## A table of densities of states near the Fermi level for crystals of two elements

For 7 crystals of two elements, the densities of states near the Fermi level were obtained from PBE+rVV10L calculations in VASP and are collected in the following table. Keep in mind where the structures come from. They were relaxed earlier with PBE. Unlike the other columns, the mean atomic mass needs no calculation. The formula gives it.

```
crystal,structure,DOS within 0.2 eV of the Fermi level (states/eV per atom),mean atomic mass (u)
ScAl2,cubic Laves,0.62,33
ScCo2,cubic Laves,1.12,54
CoCu,R-3m,0.93,61
Cu2Sb,P4/nmm,0.32,83
Ga2Pb,cubic Laves,0.44,116
WMo,Cmmm,0.54,140
AgAu,R-3m,0.29,152
```

The mean atomic mass and the density of states near the Fermi level tend to move in opposite directions in this table. A crystal with a higher mean atomic mass will most often have a lower density of states near the Fermi level. A few may break the pattern. Not every pair follows the trend. For WMo the mean atomic mass is 140 u and the density of states near the Fermi level is 0.54 states/eV per atom. For Cu2Sb they are 83 u and 0.32 states/eV per atom. So WMo has the higher mean atomic mass, but its density of states near the Fermi level is higher. For ScCo2 the density of states near the Fermi level is 1.12 states/eV per atom. No crystal in the table goes above that. For AgAu it is 0.29 states/eV per atom, and none goes below.